Crystals that contain niobium: densities

Here are densities for 9 crystals that contain niobium. The calculations used PBE and were carried out in CP2K. The mean atomic mass is not a result of the calculations. It follows from the formula.

| crystal | mean atomic mass (u) | density (g/cm³) |
|---|---|---|
| TiNbS4 (Pmn2_1) | 44.8 | 3.8 |
| ZrHfNbNiSi4 (P1) | 66.7 | 7.0 |
| TaNbAs2P2 (Cm) | 80.9 | 7.8 |
| Nb2CoCuSn2 (P3m1) | 91.0 | 8.6 |
| TaNb3Sb2As2 (Pmm2) | 106.6 | 8.9 |
| Hf5Ti5Nb2 (Pm) | 109.8 | 9.3 |
| Nb3W (R-3m) | 115.6 | 11.0 |
| NbW2Mo (C2/m) | 139.1 | 14.0 |
| NbIr (Pmma) | 142.6 | 14.6 |

The density ranges from 3.8 g/cm³ for TiNbS4 to 14.6 g/cm³ for NbIr. In this table, density and mean atomic mass put the crystals in the same order without exception.